For 8 films that contain aluminium I calculated the electron affinity and ionisation energy with rev-vdW-DF2, running the calculations in CP2K. The results are in the table that follows. For the structures themselves I relied on a prior relaxation with r2SCAN.

```
crystal,crystal structure,film,electron affinity (eV),ionisation energy (eV)
Al2GaAsP2(010),Imm2,5.9 Å,5.2,5.63
AlInO3(10-10),P6_3/mmc,5.7 Å,4.7,6.16
AlInTl2Se4(100),I-42m,4.0 Å,4.7,5.73
GaAlN2(010),Cm,4.7 Å,4.0,5.58
AlAs(10-10),wurtzite,13.9 Å,4.0,5.49
ScAl5N6(010),C2/m,13.2 Å,3.8,4.83
Sc3AlN4(11-20),R-3m,4.7 Å,3.6,3.64
AlBN2(11-20),R3m,7.1 Å,3.0,5.05
```

I find the highest ionisation energy for AlInO3(10-10), 6.16 eV, and the lowest for Sc3AlN4(11-20), 3.64 eV. A higher ionisation energy usually goes with a larger electron affinity here. The tendency does not hold for AlInO3(10-10) and Al2GaAsP2(010). The ionisation energy of AlInO3(10-10) is 6.16 eV and that of Al2GaAsP2(010) is 5.63 eV, but the electron affinity of AlInO3(10-10), 4.7 eV, is smaller than the 5.2 eV of Al2GaAsP2(010). Of the crystals in the table, 4 contain nitrogen. Their mean ionisation energy is 4.78 eV, while the others average 5.75 eV.